# Record of substitution energy, distance to the site's neighbours and change in volume per atom for bromine-doped crystals that contain selenium

This entry records the substitution energy, distance to the site's neighbours and change in volume per atom of 10 bromine-doped crystals that contain selenium. The values came from SevenNet-l3i5+D3(BJ) calculations run in SevenNet 0.13.0.

| crystal | crystal structure | defect | substitution energy (eV) | mean distance to neighbours (Å) | change in volume (%) |
|---|---|---|---|---|---|
| WMo3Se4S4 | R3m | Br-doped, cell of 24 atoms | 0.23 | 2.56 | 1.2 |
| WSeS | P-6m2 | Br-doped, cell of 48 atoms | 0.30 | 2.58 | 0.2 |
| Mo2Te3Se | P3m1 | Br-doped, cell of 24 atoms | 0.29 | 2.63 | 1.0 |
| Ga8Se5S3 | Cm | Br-doped, cell of 32 atoms | 0.19 | 2.65 | 1.3 |
| GaSe | P6_3/mmc | Br-doped, +2.4% biaxial strain in the (0001) plane, cell of 32 atoms | -0.07 | 2.71 | 0.6 |
| ZnSe2 | Pa-3 | Br-doped, cell of 24 atoms | -0.17 | 2.72 | 0.7 |
| Hf2Se3S | P3m1 | Br-doped, cell of 24 atoms | 0.10 | 2.78 | 1.4 |
| Zr2Hf3Se7S3 | P3m1 | Br-doped, cell of 45 atoms | -0.01 | 2.82 | 0.8 |
| ZrHfSnSe6 | P3m1 | Br-doped, cell of 36 atoms | -0.85 | 2.90 | 0.8 |
| BiSb3Te3Se3 | R3m | Br-doped, cell of 30 atoms | -0.39 | 3.14 | 1.3 |

Of the crystals in the table, Br-doped WSeS had the highest substitution energy (0.30 eV) and Br-doped ZrHfSnSe6 the lowest substitution energy (-0.85 eV). In most cases, a crystal with a larger distance to the site's neighbours showed a lower substitution energy.

Against this tendency, the substitution energy of Br-doped Hf2Se3S (0.10 eV) was higher than that of Br-doped GaSe (-0.07 eV), even though Br-doped Hf2Se3S had the larger distance to the site's neighbours (2.78 Å against 2.71 Å). Averaged over the 5 crystals that contain sulfur, the substitution energy was 0.16 eV, against -0.24 eV for the rest. The defects were neutral. Their energies were taken with atoms exchanged with the pure elements.